## Calculated density, Fermi velocity and minimum optical phonon frequency of crystals that contain molybdenum

The table covers 9 crystals that contain molybdenum. Its columns give the density, Fermi velocity and minimum optical phonon frequency, as calculated with LDA in SIESTA 5.4.2.

```
crystal,density (g/cm³),mean Fermi velocity (×10⁵ m/s),min. optical phonon at Γ (cm⁻¹)
Mn2MoSi (Heusler),8.40,2.35,221.27
ZrMoN2 (P-3m1),8.32,3.65,182.09
NiPtMo (Imm2),14.65,4.34,151.35
TiNbMo2 (Imm2),8.82,4.56,177.00
TiNbMo2 (C2/m),8.84,4.79,174.15
RuMo (WC type),11.59,5.22,146.81
AgMo3 (Cu3Au type),10.86,6.43,161.87
MoP (WC type),7.53,6.48,418.74
AlMoN2 (P-3m1),6.99,6.61,238.72
```

The table shows a tendency. The higher the density, the lower the minimum optical phonon frequency, in most cases. Mn2MoSi goes against this tendency when set beside ZrMoN2. Its density is higher (8.40 g/cm³ against 8.32 g/cm³). Its minimum optical phonon frequency is higher (221.27 cm⁻¹ against 182.09 cm⁻¹). Of the crystals in the table, MoP has the highest minimum optical phonon frequency, at 418.74 cm⁻¹. RuMo has the lowest, at 146.81 cm⁻¹.